# Calculated mean nearest-neighbour distance and surface energy of films with (110) faces

This table contains mean nearest-neighbour distance and surface energy of 7 films with (110) faces. The values come from MEAM calculations run in LAMMPS.

| crystal | crystal structure | film | mean nearest-neighbour distance (Å) | surface energy (J/m²) |
|---|---|---|---|---|
| Fe(110) | bcc | 6.0 Å | 2.4575 | 2.35 |
| MnNi2(110) | I4/mmm | 7.5 Å | 2.4620 | 1.82 |
| NiCu5(110) | C2/m | 9.8 Å | 2.4964 | 1.47 |
| TiCo(110) | CsCl type | 16.6 Å | 2.5048 | 2.78 |
| Al7Co(110) | P2/m | 4.8 Å | 2.5793 | 0.64 |
| FePt(110) | P4/mmm | 7.6 Å | 2.5922 | 2.76 |
| Pd(110) | fcc | 21.9 Å | 2.7158 | 1.73 |

TiCo(110) has the highest surface energy, at 2.78 J/m². Al7Co(110) has the lowest, at 0.64 J/m². Sorting the entries by surface energy does not produce any clear trend in mean nearest-neighbour distance.